Computed values for crystals that contain iridium: formation energy, elastic constant C12 and minimum optical phonon frequency

Here we turn to 19 crystals that contain iridium, whose formation energy, elastic constant C12 and minimum optical phonon frequency were calculated with MACE-MPA-0. All calculations were made in MACE, and the table below sets out the results.

```json
[
  {"crystal": "NiIr2Mo2Si4", "structure": "P3m1", "formation energy (eV/atom)": -0.182, "C12 (GPa)": 133.69, "min. optical phonon at Γ (cm⁻¹)": 28},
  {"crystal": "FeAuIr6", "structure": "P4/mmm", "formation energy (eV/atom)": 0.174, "C12 (GPa)": 240.50, "min. optical phonon at Γ (cm⁻¹)": 85},
  {"crystal": "Ni3IrSi8", "structure": "R-3m", "formation energy (eV/atom)": -0.384, "C12 (GPa)": 132.55, "min. optical phonon at Γ (cm⁻¹)": 54},
  {"crystal": "Cu2AgIr", "structure": "I-4m2", "formation energy (eV/atom)": 0.308, "C12 (GPa)": 163.31, "min. optical phonon at Γ (cm⁻¹)": 115},
  {"crystal": "TaIr2Mo", "structure": "P4/mmm", "formation energy (eV/atom)": -0.422, "C12 (GPa)": 158.24, "min. optical phonon at Γ (cm⁻¹)": 67},
  {"crystal": "CoIr2RuSi8", "structure": "P4mm", "formation energy (eV/atom)": -0.437, "C12 (GPa)": 127.85, "min. optical phonon at Γ (cm⁻¹)": 72},
  {"crystal": "In3Ir2", "structure": "P-3m1", "formation energy (eV/atom)": -0.152, "C12 (GPa)": 89.10, "min. optical phonon at Γ (cm⁻¹)": 83},
  {"crystal": "IrRuSiGe", "structure": "P4mm", "formation energy (eV/atom)": -0.318, "C12 (GPa)": 173.36, "min. optical phonon at Γ (cm⁻¹)": 31},
  {"crystal": "Al4CuIr", "structure": "I422", "formation energy (eV/atom)": -0.468, "C12 (GPa)": 157.17, "min. optical phonon at Γ (cm⁻¹)": 133},
  {"crystal": "Ti4Ni3Ir", "structure": "P4/mmm", "formation energy (eV/atom)": -0.488, "C12 (GPa)": 151.31, "min. optical phonon at Γ (cm⁻¹)": -78},
  {"crystal": "CuIr2", "structure": "I4/mmm", "formation energy (eV/atom)": 0.104, "C12 (GPa)": 128.30, "min. optical phonon at Γ (cm⁻¹)": 124},
  {"crystal": "ThCdIr", "structure": "P-62m", "formation energy (eV/atom)": -0.601, "C12 (GPa)": 97.34, "min. optical phonon at Γ (cm⁻¹)": 41},
  {"crystal": "HfIrAs", "structure": "half-Heusler", "formation energy (eV/atom)": -0.838, "C12 (GPa)": 146.46, "min. optical phonon at Γ (cm⁻¹)": 154},
  {"crystal": "Fe2NiIr", "structure": "P3m1", "formation energy (eV/atom)": 0.068, "C12 (GPa)": 186.44, "min. optical phonon at Γ (cm⁻¹)": 32},
  {"crystal": "InPt2Ir", "structure": "P4/mmm", "formation energy (eV/atom)": -0.175, "C12 (GPa)": 178.67, "min. optical phonon at Γ (cm⁻¹)": 78},
  {"crystal": "AlIr2W", "structure": "Heusler", "formation energy (eV/atom)": -0.162, "C12 (GPa)": 350.26, "min. optical phonon at Γ (cm⁻¹)": -41},
  {"crystal": "Al6CuIr", "structure": "P-6m2", "formation energy (eV/atom)": -0.296, "C12 (GPa)": 159.66, "min. optical phonon at Γ (cm⁻¹)": 57},
  {"crystal": "FeIr7", "structure": "Fm-3m", "formation energy (eV/atom)": -0.026, "C12 (GPa)": 259.18, "min. optical phonon at Γ (cm⁻¹)": 89},
  {"crystal": "TiAlIr", "structure": "I4mm", "formation energy (eV/atom)": -0.755, "C12 (GPa)": 136.68, "min. optical phonon at Γ (cm⁻¹)": 121}
]
```

If one sorts the table by elastic constant C12, the minimum optical phonon frequency shows no clear pattern along the list. The minimum optical phonon frequency spans a range from -78 cm⁻¹ for Ti4Ni3Ir up to 154 cm⁻¹ for HfIrAs. Averaged over the 4 crystals that contain nickel, the minimum optical phonon frequency comes to 9 cm⁻¹, compared with 81 cm⁻¹ for the rest.

In the table, a negative frequency denotes an imaginary one. Its presence tells us that the structure is not stable in the form considered here.